**Table: lattice parameter a and formation energy for crystals of space group Pmn2_1 that contain ruthenium**

In this table you will find 9 crystals of space group Pmn2_1 that contain ruthenium. I computed their lattice parameter a and formation energy with MACE-MPA-0, running MACE. The column with the mean atomic mass needs no calculation, since the formula already fixes it.

| crystal | mean atomic mass (u) | a (Å) | formation energy (eV/atom) |
|---|---|---|---|
| AlCuRu2 | 73.17 | 4.3504 | -0.13 |
| Mn2PtRuSb2 | 108.26 | 4.0110 | -0.06 |
| NiRu3SiGe | 77.10 | 4.0018 | -0.28 |
| TiRuSi2 | 51.28 | 3.8715 | -0.60 |
| Ni3RuSiGe | 62.98 | 3.7547 | -0.38 |
| NiRuGe2 | 76.26 | 3.2683 | -0.30 |
| PdRuSi2 | 65.91 | 3.1951 | -0.61 |
| CoRuSiGe | 65.18 | 3.0820 | -0.38 |
| TiRuO4 | 35.49 | 3.0120 | -2.12 |

As a rough rule, the higher the formation energy, the larger the lattice parameter a, with some exceptions. Not every pair fits. For NiRuGe2 and TiRuSi2 the formation energy is -0.30 eV/atom and -0.60 eV/atom, the lattice parameter a 3.2683 Å and 3.8715 Å, so NiRuGe2 has the smaller lattice parameter a in spite of its higher formation energy. I find the largest lattice parameter a for AlCuRu2, at 4.3504 Å, and the smallest for TiRuO4, at 3.0120 Å. Whether all of these crystals can actually be made is not something these calculations reveal, and some are known only on paper.